The table holds 9 crystals that contain tungsten. It lists their minimum direct gaps. FLEUR was used to compute these with WC. A separate relaxation with rev-vdW-DF2 gave the crystal structures. Unlike the other values, the mean atomic mass is not computed. It comes from the formula alone.

| crystal | structure | minimum direct gap (eV) | mean atomic mass (u) |
|---|---|---|---|
| WS2 | R3m | 1.9 | 82.65 |
| WTe2 | P6_3/mmc | 1.0 | 146.35 |
| WMoS4 | Pmma | 1.5 | 68.01 |
| WMoTe4 | P-3m1 | 0.9 | 131.70 |
| WMoS4 | P-3m1 | 1.5 | 68.01 |
| WS2 | P6_3/mmc | 1.8 | 82.65 |
| WMoS4 | P-6m2 | 1.5 | 68.01 |
| WMoSe4 | P-6m2 | 1.3 | 99.28 |
| WMoTe4 | P-6m2 | 0.9 | 131.70 |

Crystals with a larger minimum direct gap mostly have a lower mean atomic mass. This is a tendency, not a strict rule. An exception: WS2 (R3m) has a minimum direct gap of 1.9 eV, above the 1.5 eV of WMoS4 (Pmma). Its mean atomic mass, 82.65 u, is higher than the 68.01 u of WMoS4 (Pmma). WS2 (P6_3/mmc) and WMoS4 (P-3m1) are also an exception. WS2 (P6_3/mmc) has the larger minimum direct gap, with 1.8 eV against 1.5 eV. Yet its mean atomic mass is higher, with 82.65 u against 68.01 u. Only one element differs along WMoS4 (P-6m2) 1.5 eV, WMoSe4 1.3 eV, WMoTe4 (P-6m2) 0.9 eV. It moves down the periodic table within its group. The minimum direct gap goes down each time. Among the crystals here, 3 contain tellurium. For these, the minimum direct gap averages 0.9 eV. For all others it averages 1.6 eV.